For 7 crystals that contain gallium, the formation energy and effective electron mass were calculated with vdW-DF-C09 using SIESTA 5.4.2, and the results are collected below. The mean atomic mass was obtained from the formula of each crystal, not calculated.

| crystal | mean atomic mass (u) | formation energy (eV/atom) | electron mass (mₑ) |
|---|---|---|---|
| LaGaO3 (cubic perovskite) | 51 | -3.017 | 0.570 |
| VGaO4 (Cmmm) | 31 | -2.291 | 0.708 |
| AlGaIn2O6 (P-6m2) | 42 | -2.271 | 0.216 |
| NaGaSe2 (R-3m) | 63 | -0.815 | 0.314 |
| AlGa4P5 (R3m) | 46 | -0.421 | 0.342 |
| Ga7As3P4 (R3m) | 60 | -0.344 | 0.066 |
| GaIn4P5 (I-4) | 68 | -0.207 | 0.054 |

A higher formation energy mostly goes with a smaller effective electron mass, though not in every case. Compared with AlGaIn2O6, AlGa4P5 has a higher formation energy (-0.421 eV/atom versus -2.271 eV/atom) and yet a larger effective electron mass (0.342 mₑ versus 0.216 mₑ). VGaO4 and AlGaIn2O6 have nearly the same formation energy, -2.291 eV/atom and -2.271 eV/atom, but their effective electron mass differs clearly, 0.708 mₑ against 0.216 mₑ. VGaO4 has the largest effective electron mass (0.708 mₑ) and GaIn4P5 the smallest effective electron mass (0.054 mₑ).